# Calculated effective hole mass, band gap and effective electron mass of crystals that contain indium

The table lists the effective hole mass, band gap and effective electron mass of 10 crystals that contain indium, calculated with r2SCAN+rVV10 in VASP 6.6.1. Before these calculations, the structures had been relaxed using r2SCAN. The mean atomic mass is determined by the formula and is independent of the calculations.

<table>
<tr><th>crystal</th><th>structure</th><th>hole mass (mₑ)</th><th>band gap (eV)</th><th>electron mass (mₑ)</th><th>mean atomic mass (u)</th></tr>
<tr><td>Al2Ga3InAs6</td><td>P3m1</td><td>0.22</td><td>0.7</td><td>0.1</td><td>69</td></tr>
<tr><td>InCdBr3</td><td>Pnma</td><td>2.51</td><td>2.4</td><td>0.7</td><td>93</td></tr>
<tr><td>ScInN2</td><td>P3m1</td><td>0.56</td><td>1.1</td><td>0.2</td><td>47</td></tr>
<tr><td>Al3In5N8</td><td>P3m1</td><td>0.43</td><td>0.9</td><td>0.1</td><td>48</td></tr>
<tr><td>YAl2In2N5</td><td>I-4m2</td><td>0.77</td><td>1.3</td><td>0.2</td><td>44</td></tr>
<tr><td>YSc6InN8</td><td>C2/m</td><td>0.40</td><td>0.8</td><td>0.3</td><td>37</td></tr>
<tr><td>AlGa2In2P5</td><td>R3m</td><td>0.28</td><td>1.2</td><td>0.1</td><td>55</td></tr>
<tr><td>YSc2In2N5</td><td>Cmcm</td><td>0.58</td><td>1.3</td><td>0.4</td><td>48</td></tr>
<tr><td>AlInO3</td><td>P6_3/mmc</td><td>1.46</td><td>3.0</td><td>0.3</td><td>38</td></tr>
<tr><td>AlInO3</td><td>R3c</td><td>2.78</td><td>3.1</td><td>0.3</td><td>38</td></tr>
</table>

AlInO3 (R3c) shows the largest effective hole mass in the table (2.78 mₑ), while Al2Ga3InAs6 shows the smallest effective hole mass (0.22 mₑ). Where the effective hole mass is larger, the band gap is usually larger too.

Take Al3In5N8 and AlGa2In2P5. The effective hole mass of Al3In5N8 is larger, 0.43 mₑ against 0.28 mₑ, but its band gap, 0.9 eV, is smaller than that of AlGa2In2P5, 1.2 eV. Of the entries, 5 contain nitrogen. Their effective hole mass averages 0.55 mₑ, against 1.45 mₑ for the others.